Summary: defect formation energy and outward shift of the neighbours of phosphorus vacancies in crystals that contain phosphorus

Using VASP 6.6.1 with PBEsol, I calculated the defect formation energy and outward shift of the neighbours of 17 phosphorus vacancies in crystals that contain phosphorus, and these are the values.

```
crystal      crystal structure                                                                 defect  defect formation energy (eV)  mean outward shift of neighbours (Å)
AlIn3PN3                  P3m1                                            P vacancy, cell of 31 atoms                         -0.40                                 -0.19
Al2PN                     P3m1    P vacancy, −2% biaxial strain in the (0001) plane, cell of 35 atoms                          0.63                                 -0.21
Ga2PN                      R3m                                            P vacancy, cell of 27 atoms                          0.94                                 -0.22
AlGa2In2P5                 R3m                              P vacancy (site 4 of 5), cell of 29 atoms                          2.10                                 -0.31
In4As3P                    R3m                                            P vacancy, cell of 31 atoms                          2.21                                 -0.15
Ga4In2AsP5                  Pm                              P vacancy (site 5 of 5), cell of 23 atoms                          2.49                                 -0.15
Al3SbPN                     Cm                                            P vacancy, cell of 35 atoms                          2.55                                 -0.30
Ga8Sb2As3P3                 Pm                              P vacancy (site 3 of 3), cell of 31 atoms                          2.80                                 -0.19
Ga5Sb2AsP2                  Cm                              P vacancy (site 1 of 2), cell of 29 atoms                          2.83                                 -0.21
Y3TlP4                   Pm-3m                              P vacancy (next to 6 Y), cell of 31 atoms                          3.06                                  0.08
GaAlP2                    P3m1                              P vacancy (site 6 of 6), cell of 35 atoms                          3.40                                 -0.22
Ga4As3P                  P-43m                                            P vacancy, cell of 31 atoms                          3.49                                 -0.20
MoP                    WC type  P vacancy, +1.2% biaxial strain in the (0001) plane, cell of 35 atoms                          3.54                                  0.01
CaCuP                 P6_3/mmc                                            P vacancy, cell of 23 atoms                          3.84                                  0.12
TaNbP2                      Cm                              P vacancy (site 2 of 6), cell of 35 atoms                          4.42                                  0.01
CsSbP2O8                   P-3                                            P vacancy, cell of 35 atoms                         11.04                                 -0.63
Sr3P2O8                   R-3m                                            P vacancy, cell of 51 atoms                         12.99                                 -0.34
```

The P vacancy in CaCuP has the largest outward shift of the neighbours in the table (0.12 Å), and the P vacancy in CsSbP2O8 has the smallest outward shift of the neighbours (-0.63 Å). There is no clear pattern connecting the defect formation energy with the outward shift of the neighbours in these data. Taking the 4 crystals that contain antimony separately, I get a mean outward shift of the neighbours of -0.33 Å. The other crystals average -0.14 Å. I treat the defects as neutral and give their energies for exchange of atoms with the pure elements.